## Calculated density of states near the Fermi level, volume per atom and formation energy of crystals of two elements

The table below lists the density of states near the Fermi level, volume per atom and formation energy of 6 crystals of two elements, all calculated with PBEsol+SOC in VASP.

| crystal | structure | DOS within 0.2 eV of the Fermi level (states/eV per atom) | volume per atom (Å³) | formation energy (eV/atom) |
|---|---|---|---|---|
| LiIn | R-3m | 0.5 | 20.72 | -0.20 |
| BeAu | R-3m | 0.3 | 13.11 | 0.02 |
| LiIn | CsCl type | 0.3 | 18.59 | -0.31 |
| CuAg3 | Cu3Au type | 0.3 | 15.36 | 0.07 |
| BeAu | CsCl type | 0.2 | 12.49 | -0.19 |
| RuSi | CsCl type | 0.1 | 12.33 | -0.71 |

Of the crystals listed, LiIn (R-3m) has the largest volume per atom (20.72 Å³) and RuSi the smallest (12.33 Å³). As a general trend, a crystal with a larger volume per atom tends to have a higher density of states near the Fermi level too.